Calculations with PBEsol in VASP 6.6.1 gave the effective hole mass, band gap, formation energy and density of 18 crystals of space group Pmm2, which are collected in this table.

```
crystal	hole mass (mₑ)	band gap (eV)	formation energy (eV/atom)	density (g/cm³)
Al4BiSb3	0.130	0.90	-0.056	4.73
Al6Sb3As2P	0.282	0.38	-0.258	3.85
Al3BAs2P2	0.283	0.57	-0.258	3.28
Ga8SbAs6P	0.062	0.31	-0.282	5.23
AlGa5As3P3	0.173	1.22	-0.368	4.49
Al5InAs4P2	0.247	1.14	-0.419	3.70
Mg2ZnCdHg2Te6	0.160	0.62	-0.434	5.85
Cd6Te2SeS3	0.161	0.47	-0.502	5.41
Sc2AlIn3N6	0.477	0.90	-0.752	6.58
MgZr2PbS6	0.917	1.38	-1.140	3.72
SrCaAsI	0.850	0.63	-1.150	3.16
HfSi2Ge3Sn2O16	1.458	1.78	-2.172	6.49
CaHfSnPbO6	0.713	3.30	-2.447	7.80
TaNbO5	1.999	1.92	-2.829	6.07
SrHf2PbO6	0.731	3.42	-3.065	8.94
NaScZr2O6	1.880	2.94	-3.084	4.17
Zr2HfMoO8	2.288	0.34	-3.094	7.63
CsLuHf2O6	1.248	3.97	-3.281	8.58
```

Crystals with a higher formation energy mostly had a smaller effective hole mass. One counterexample was Al3BAs2P2, whose formation energy of -0.258 eV/atom was higher than that of Mg2ZnCdHg2Te6, at -0.434 eV/atom. Its effective hole mass, 0.283 mₑ, was nevertheless larger than the 0.160 mₑ found for Mg2ZnCdHg2Te6. Another exception concerned Al6Sb3As2P and Cd6Te2SeS3. Although Al6Sb3As2P had the higher formation energy, at -0.258 eV/atom against -0.502 eV/atom, its effective hole mass was larger, at 0.282 mₑ against 0.161 mₑ for Cd6Te2SeS3. Averaged over the 7 crystals that contain oxygen, the effective hole mass was 1.474 mₑ. For the rest it was 0.340 mₑ. The formation energy of SrHf2PbO6, -3.065 eV/atom, was close to that of Zr2HfMoO8, -3.094 eV/atom. Their effective hole masses differed clearly, however: 0.731 mₑ against 2.288 mₑ. The effective hole mass ranged from 0.062 mₑ for Ga8SbAs6P to 2.288 mₑ for Zr2HfMoO8.